Computed formation energy, mean nearest-neighbour distance, maximum zone-centre phonon frequency without LO shift and density for crystals of space group P4mm that contain selenium

The values in this table come from PET-OMat-S calculations in UPET 0.3.1 and cover the formation energy, mean nearest-neighbour distance, maximum zone-centre phonon frequency without LO shift and density of 8 crystals of space group P4mm that contain selenium.

| crystal | formation energy (eV/atom) | mean nearest-neighbour distance (Å) | max. phonon at Γ, no LO shift (cm⁻¹) | density (g/cm³) |
|---|---|---|---|---|
| Be3Pb3Se4S2 | -0.272 | 2.35 | 705.49 | 5.980 |
| Na2Zn2SeC | -0.027 | 2.47 | 453.04 | 4.050 |
| NaLiBi2Se4 | -0.652 | 2.74 | 235.14 | 5.855 |
| ZrHfAs3Se | -0.887 | 2.80 | 221.35 | 8.139 |
| NaLiAg2Se2 | -0.616 | 2.80 | 197.48 | 5.348 |
| Cd3Pb3Se4S2 | -0.485 | 2.81 | 235.52 | 7.072 |
| KNaLi2Se2 | -1.185 | 2.81 | 372.37 | 2.819 |
| SrHfSb2Se2 | -0.916 | 2.89 | 174.67 | 7.032 |

The formation energy ranges from -1.185 eV/atom for KNaLi2Se2 to -0.027 eV/atom for Na2Zn2SeC. Crystals with a higher formation energy mostly have a smaller mean nearest-neighbour distance. Counter to this tendency, the mean nearest-neighbour distance of Cd3Pb3Se4S2 (2.81 Å) is larger than that of NaLiBi2Se4 (2.74 Å), even though the formation energy of Cd3Pb3Se4S2 is higher (-0.485 eV/atom vs -0.652 eV/atom).